Lattice parameter b and density across crystals of space group P2/m that contain nitrogen

The table below lists the lattice parameter b and density of 12 crystals of space group P2/m that contain nitrogen, calculated with PET-OMat-S in UPET.

```
crystal     b (Å)  density (g/cm³)
SrCaN       3.729             2.90
Sc7InN8     3.216             4.80
ScAlGaInN4  3.118             6.06
ScAl2In3N6  3.180             6.43
HfNb2MoN4   2.966             9.66
HfV7N8      2.966             7.30
Li4LaNbN4   3.349             4.56
ZrHfNb2N4   3.201             9.27
Zr2HfTiN4   3.188             8.43
Zr5HfN6     3.241             8.25
CaZn2N2     3.336             4.74
WMoN        2.913            13.39
```

On the whole, crystals with a higher density tend to have a smaller lattice parameter b, although the trend is not without exceptions. ZrHfNb2N4 is one case that doesn't fit. Its density of 9.27 g/cm³ is higher than the 6.06 g/cm³ of ScAlGaInN4. Its lattice parameter b of 3.201 Å is larger than the 3.118 Å of ScAlGaInN4. Of the crystals in the table, WMoN has the highest density, 13.39 g/cm³, and SrCaN the lowest, 2.90 g/cm³.